# Computed minimum optical phonon frequency and shear modulus across crystals of space group Cmmm

So far, 9 crystals of space group Cmmm have been calculated with PBEsol in the unnamed code, and their minimum optical phonon frequency and shear modulus are listed in the table.

| crystal | min. optical phonon at Γ (cm⁻¹) | shear modulus (GPa) |
|---|---|---|
| In3Ni2Au | 61.3 | 45.1 |
| NbBiO4 | -174.0 | 60.0 |
| TaCo2Mo | 65.1 | 84.4 |
| MoSnO4 | 122.5 | 88.0 |
| Ba3Ti2TaO9 | 90.5 | 110.5 |
| VW3 | 98.8 | 127.8 |
| Co2WMo | 70.4 | 136.2 |
| SiGeO4 | 179.0 | 166.5 |
| WSiO4 | 136.3 | 168.0 |

At 168.0 GPa, the shear modulus of WSiO4 is the highest in the set, while In3Ni2Au comes lowest with 45.1 GPa. With some exceptions, the crystals whose minimum optical phonon frequency is higher also show a higher shear modulus. Against this trend, MoSnO4 has a higher minimum optical phonon frequency than Co2WMo (122.5 cm⁻¹ and 70.4 cm⁻¹), but its shear modulus of 88.0 GPa is lower than the 136.2 GPa of Co2WMo. The 3 crystals that contain tungsten have a mean shear modulus of 144.0 GPa, and the others one of 92.4 GPa.

For the phonon frequencies listed here, any negative value denotes an imaginary frequency. Such a value means the structure, as set up, is not stable.